Listed below are 12 crystals of two elements with their c-axis Drude plasma energy, density of states near the Fermi level, electron mean free path at 300 K and c-axis phonon-limited resistivity at 300 K. All values were calculated with PBEsol in the unnamed plane-wave code.

```
crystal,c-axis Drude plasma energy (eV),DOS within 0.2 eV of the Fermi level (states/eV per atom),electron mean free path at 300 K (nm),c-axis phonon-limited resistivity at 300 K (μΩ cm)
Ti3C2 (R-3m),2.5,0.484,10,28
Hf3C2 (R-3m),2.7,0.449,10,29
Cu4Mo (I4/m),3.4,0.886,3,36
ZrH2 (I4/mmm),3.9,0.193,17,12
TaRe (P4/nmm),4.4,0.647,7,29
CuRh3 (P-6m2),5.4,1.428,5,16
Al3Cu2 (P-3m1),5.7,0.256,20,9
Ta2W3 (R-3m),5.8,0.402,24,5
WP (WC type),6.7,0.377,11,7
NbW2 (P-3m1),7.7,0.442,23,4
Pt2Sn (I4/mmm),8.5,0.352,21,4
InCu5 (R32),8.5,0.296,22,4
```

Where the density of states near the Fermi level is higher, the electron mean free path at 300 K is mostly shorter. Against this tendency, Ta2W3 has a higher density of states near the Fermi level than ZrH2 (0.402 states/eV per atom against 0.193 states/eV per atom) and still a longer electron mean free path at 300 K (24 nm against 17 nm). The density of states near the Fermi level is highest for CuRh3 (1.428 states/eV per atom) and lowest for ZrH2 (0.193 states/eV per atom).